For 12 crystals that contain zinc, the mean nearest-neighbour distance and formation energy given below were calculated with vdW-DF-cx in SIESTA.

| crystal | structure | mean nearest-neighbour distance (Å) | formation energy (eV/atom) |
|---|---|---|---|
| Zn5CdSe6 | P3m1 | 2.463 | -0.5875 |
| Mg5Zn2O7 | Immm | 2.126 | -2.5422 |
| CaZnCu4 | Cmmm | 2.569 | -0.1547 |
| ZnAl2S4 | spinel | 2.362 | -1.3108 |
| Mg2Zn2SiSnO8 | Imm2 | 1.896 | -2.2185 |
| ZnPbS2 | Cm | 2.439 | -0.6628 |
| Zn2BrN | P3m1 | 2.092 | -0.3832 |
| Zn4Te3Se | P-43m | 2.569 | -0.3677 |
| MgZnAl2Ga2O8 | Imm2 | 1.952 | -2.5274 |
| Zn4SiSnO8 | F-43m | 1.900 | -1.8069 |
| ZnAl4CdO8 | F-43m | 1.952 | -2.6998 |
| ZnCdSb4 | F222 | 2.784 | 0.0958 |

- At the top of the mean nearest-neighbour distance scale stands ZnCdSb4 with 2.784 Å, at the bottom Mg2Zn2SiSnO8 with 1.896 Å.
- Crystals with a higher formation energy tend to have a larger mean nearest-neighbour distance as well.
- The trend does not hold for Zn4SiSnO8 relative to Mg5Zn2O7. The formation energy is higher for Zn4SiSnO8 (-1.8069 eV/atom) than for Mg5Zn2O7 (-2.5422 eV/atom), while the mean nearest-neighbour distance is smaller for Zn4SiSnO8 (1.900 Å) than for Mg5Zn2O7 (2.126 Å).